Calculated formation energy, density of states near the Fermi level and Fermi velocity of crystals of space group R-3m

Below are 7 crystals of space group R-3m with their formation energy, density of states near the Fermi level and Fermi velocity. All values come from PBEsol calculations run in Quantum ESPRESSO 7.5.

```
crystal  formation energy (eV/atom)  DOS within 0.2 eV of the Fermi level (states/eV per atom)  mean Fermi velocity (×10⁵ m/s)
YSc2                          0.036                                                        1.6                             2.2
NbRu                          0.073                                                        1.2                             4.3
FeRu                          0.175                                                        1.2                             3.9
V2SiC                        -0.524                                                        1.0                             2.9
GaInP2                       -0.036                                                        0.5                             7.1
La2CCl                       -1.079                                                        0.4                             5.0
AlCd                          0.110                                                        0.4                            13.9
```

There is a general tendency for the Fermi velocity to be lower in crystals where the density of states near the Fermi level is higher. Compare NbRu and V2SiC: the density of states near the Fermi level of NbRu is higher (1.2 states/eV per atom against 1.0 states/eV per atom), while its Fermi velocity of 4.3 ×10⁵ m/s is higher than the 2.9 ×10⁵ m/s of V2SiC.